### Net spin moments per atom of crystals that contain nitrogen, computed values

Listed here are 14 crystals that contain nitrogen together with their net spin moments per atom, which were computed with revTPSS using VASP. Before these calculations, all structures were relaxed with PBEsol. Unlike the other columns, the mean atomic mass is derived from the formula rather than calculated.

```
crystal,structure,mean atomic mass (u),net moment per atom (μB)
HfCrCN,Cm,64.13,0.0
TiCrCN,Cm,31.47,0.0
VCrCN,Cm,32.24,0.0
Hf2Ti2VN5,Imm2,57.37,0.1
VMoN2,P4/mmm,43.73,0.1
ZrVN2,P4/mmm,42.55,0.4
Ti2Cr2CN3,Cmmm,31.72,0.4
NbCrCN,R3m,42.73,0.5
Ti2Cr2CN3,Cmm2,31.72,0.5
NbCrN2,P4/mmm,43.23,0.6
ZrCrCN,P4/mmm,42.31,0.7
Cr4CN3,Cmmm,32.75,1.0
Fe3NiN,Pm-3m,48.05,1.6
Fe4N,Pm-3m,47.48,2.0
```

No consistent pattern links the mean atomic mass to the net spin moment per atom among the crystals listed. VCrCN and Cr4CN3 have nearly the same mean atomic mass, 32.24 u and 32.75 u, but clearly different values of the net spin moment per atom, 0.0 μB and 1.0 μB.